**A table of change in volume per atom and distance to the site's neighbours for oxygen-doped crystals**

What follows is a table of 20 oxygen-doped crystals together with their change in volume per atom and distance to the site's neighbours. The values are not measured but calculated, using PBEsol as implemented in the unnamed plane-wave code.

```
crystal     crystal structure                                                            defect  change in volume (%)  mean distance to neighbours (Å)
Li2MnN2                 P-3m1                                         O-doped, cell of 45 atoms                 -0.35                            2.000
Al2InN3                    Cm                                         O-doped, cell of 36 atoms                  0.37                            2.016
MgF2                   rutile                                         O-doped, cell of 24 atoms                  0.82                            2.037
Ti2N                 I4_1/amd                                         O-doped, cell of 30 atoms                 -0.19                            2.065
Li3N                   P6/mmm                                         O-doped, cell of 32 atoms                 -1.08                            2.081
Sn3N4                    P31c                                         O-doped, cell of 28 atoms                  1.33                            2.082
CrMoCN                  P-6m2                                         O-doped, cell of 32 atoms                 -0.03                            2.123
PdS                    P4_2/m                                         O-doped, cell of 32 atoms                 -2.24                            2.169
Ti2CN                    R-3m                                         O-doped, cell of 28 atoms                  0.25                            2.183
Ir3S8                     R-3                                         O-doped, cell of 33 atoms                 -1.14                            2.196
MoN                  P6_3/mmc                                         O-doped, cell of 32 atoms                  0.33                            2.212
Sc2AlN3                P4/mmm                                         O-doped, cell of 48 atoms                 -0.13                            2.223
ZrHf3Nb4N8              P-6m2                                         O-doped, cell of 32 atoms                  0.18                            2.265
Ta6AlSiC4               P-6m2                                         O-doped, cell of 48 atoms                  0.10                            2.283
Nb4C3                    R-3m                                         O-doped, cell of 28 atoms                  0.21                            2.305
Cu4SnP10                  R3m                                         O-doped, cell of 30 atoms                 -2.02                            2.330
TaNb3PN3                   Pm                                         O-doped, cell of 32 atoms                  0.20                            2.341
In2AsN                   P3m1                                         O-doped, cell of 36 atoms                  0.90                            2.352
Zr2CN                    Pmmm  O-doped, +3% biaxial strain in the (100) plane, cell of 32 atoms                 -0.07                            2.412
KCl                      Immm  O-doped, −1% biaxial strain in the (110) plane, cell of 32 atoms                 -1.15                            2.949
```

If one sets the distance to the site's neighbours against the change in volume per atom, no consistent pattern emerges for these crystals.